We look at 11 crystals that contain aluminium in this table. The mean nearest-neighbour distance, effective hole mass and minimum direct gap were calculated with PBEsol, using the unnamed plane-wave code.

```
crystal	structure	mean nearest-neighbour distance (Å)	hole mass (mₑ)	minimum direct gap (eV)
YAlN2	P-6m2	2.151	0.2	0.398
Al6Sb3As2P	P3m1	2.509	0.3	0.459
Al2GaInSb4	Pmm2	2.673	0.1	0.502
Al2In2SbP3	Amm2	2.463	0.2	0.548
ScAlGa4In2Se12	P1	2.499	0.8	0.842
AlIn3AsP3	Cm	2.448	0.2	0.887
Sc2AlBiO6	P-6m2	2.033	0.9	2.062
AlGa7N8	Cm	1.929	0.4	2.137
YAlAsN	P3m1	2.117	0.3	2.149
TaVAl2O8	Cm	1.801	3.2	2.285
Al4SnO8	C2/m	1.827	4.4	3.594
```

Of all crystals here, Al2GaInSb4 has the largest mean nearest-neighbour distance: 2.673 Å. TaVAl2O8 has the smallest mean nearest-neighbour distance: 1.801 Å. In most cases a larger mean nearest-neighbour distance goes with a smaller minimum direct gap. ScAlGa4In2Se12 and YAlN2 break the pattern. ScAlGa4In2Se12 has the larger mean nearest-neighbour distance, at 2.499 Å against 2.151 Å. Its minimum direct gap, 0.842 eV, is larger than the 0.398 eV of YAlN2. TaVAl2O8 (1.801 Å) and Al4SnO8 (1.827 Å) are nearly level in the mean nearest-neighbour distance. In the minimum direct gap they are clearly apart, at 2.285 eV and 3.594 eV.